For 8 crystals of space group Fm-3m that contain bromine, the band gap and lattice parameter a were calculated with PBEsol in VASP 6.6.1, and the results are collected below.

```
crystal     band gap (eV)   a (Å)
K2GaTlBr6            1.16  11.120
Cs2YInBr6            2.61  11.687
Cs3BiBr6             3.34  12.296
K2AgMoBr6            0.39  10.635
Cs2WBr6              0.00  10.555
CsRbCd2Br6           0.69  10.944
Cs2NaLaBr6           4.23  11.472
Rb2PdBr6             0.41  10.317
```

Among these crystals, Rb2PdBr6 has the smallest lattice parameter a, 10.317 Å, and Cs3BiBr6 the largest, 12.296 Å. The lattice parameter a and the band gap largely go together: a larger lattice parameter a usually comes with a larger band gap. Cs2YInBr6 and Cs2NaLaBr6 provide a counterexample. The lattice parameter a of Cs2YInBr6 is larger (11.687 Å against 11.472 Å), but the band gap of Cs2YInBr6 is smaller (2.61 eV against 4.23 eV). A mean lattice parameter a of 11.391 Å belongs to the 5 crystals that contain caesium, and one of 10.691 Å to all the others.